# Computed density and formation energy for a set of crystals of three elements

Each row of the table corresponds to one of 12 crystals of three elements and gives its density and formation energy. The values were calculated with PET-MAD-S 1.6 using UPET.

```
crystal,structure,density (g/cm³),formation energy (eV/atom)
Pt8Si7Ge,Pm,12.4,-0.6637
WMo2C3,R32,10.9,-0.1941
YAuPb,half-Heusler,10.4,-0.7912
Ge2Pb3C,Cm,7.9,0.7248
CuBiSe2,R3m,6.6,-0.1246
Ga4SbAs3,P3m1,5.3,-0.3575
Sn4SeS3,Pmmm,5.3,-0.4177
Al2BiAs,R3m,5.1,-0.2319
Zr3Al3C5,P6_3/mmc,5.1,-0.7321
SnPI,Cm,4.8,-0.0460
SrCaF4,Fd-3m,3.8,-4.2566
Si4GeC3,Cm,3.7,0.1537
```

In this table, the formation energy and the density show no clear relation to each other. The density is highest for Pt8Si7Ge, with 12.4 g/cm³, and lowest for Si4GeC3, with 3.7 g/cm³.